# Table of films that contain bismuth with work function and density of states near the Fermi level

The table lists work function and density of states near the Fermi level for 7 films that contain bismuth. We compute all values with r2SCAN+rVV10 in VASP. We take structures that were relaxed beforehand with PBE, not with the method of these calculations.

```
crystal         crystal structure                     film  work function (eV)  DOS within 0.2 eV of the Fermi level (states/eV per atom)
YBi(001)                rock salt                   19.0 Å               4.102                                                      0.087
NaBi(101)                  P4/mmm                   14.1 Å               3.487                                                      0.336
Al5Bi2Sb3(100)                  –  14 Å, Bi at the surface               4.108                                                      0.404
AuBi2(111)                      –   8 Å, Bi at the surface               4.131                                                      0.422
AgAuBi(111)                     –   8 Å, Ag at the surface               4.623                                                      0.437
AuBiSb(111)                     –   8 Å, Sb at the surface               4.627                                                      0.501
Pd2BiSb(11-20)              P-6m2                    6.3 Å               4.540                                                      0.635
```

The table shows the density of states near the Fermi level mostly following the work function: larger work function, higher density of states near the Fermi level. Not every pair follows the pattern. For YBi(001) and NaBi(101), the work functions are 4.102 eV and 3.487 eV, so YBi(001) has the larger work function, yet the densities of states near the Fermi level are 0.087 states/eV per atom and 0.336 states/eV per atom, and the density of states near the Fermi level of YBi(001) is the lower one. For the work function, AuBiSb(111) leads the table with 4.627 eV, and NaBi(101) comes last with 3.487 eV.